## Ionisation energy and minimum direct gap of films that contain gallium

Listed below are the ionisation energy and minimum direct gap of 10 films that contain gallium, as calculated with HSE06@PBE in GPAW. The geometries come from an earlier relaxation with PBEsol.

```
crystal          crystal structure                     film  ionisation energy (eV)  minimum direct gap (eV)
GaAlSb2(11-20)                 R3m                    8.7 Å                    4.94                      1.5
Ga3Sb2As(10-10)                  –  11 Å, As at the surface                    5.03                      1.1
Ga4InAs2P3(010)                 Cm                    7.9 Å                    5.55                      2.0
NaLiGa2Te4(100)                I-4                    6.8 Å                    5.56                      2.1
AlGaSbAs(11-20)               P3m1                    4.2 Å                    5.71                      2.2
AlGa2InS6(010)                  Cm                    7.4 Å                    6.09                      1.7
AlGaInN3(010)                   Cm                    6.5 Å                    6.33                      2.5
Al3GaS6(010)                    Cm                    7.2 Å                    6.57                      2.6
Al2GaN3(11-20)                P3m1                    6.2 Å                    6.64                      3.4
GaAlN2(100)                 Pmn2_1                    9.4 Å                    6.78                      3.7
```

Of all entries, GaAlN2(100) has the largest minimum direct gap (3.7 eV) and Ga3Sb2As(10-10) the smallest (1.1 eV). Sorting by minimum direct gap brings out a trend: the ionisation energy is mostly higher where the minimum direct gap is larger, even if not in every case. For NaLiGa2Te4(100) and AlGa2InS6(010) the tendency is reversed: minimum direct gap 2.1 eV against 1.7 eV, ionisation energy 5.56 eV against 6.09 eV, so NaLiGa2Te4(100) has the larger minimum direct gap but the lower ionisation energy. Of the entries, 3 contain nitrogen. Their mean minimum direct gap is 3.2 eV, while the remaining crystals average 1.9 eV.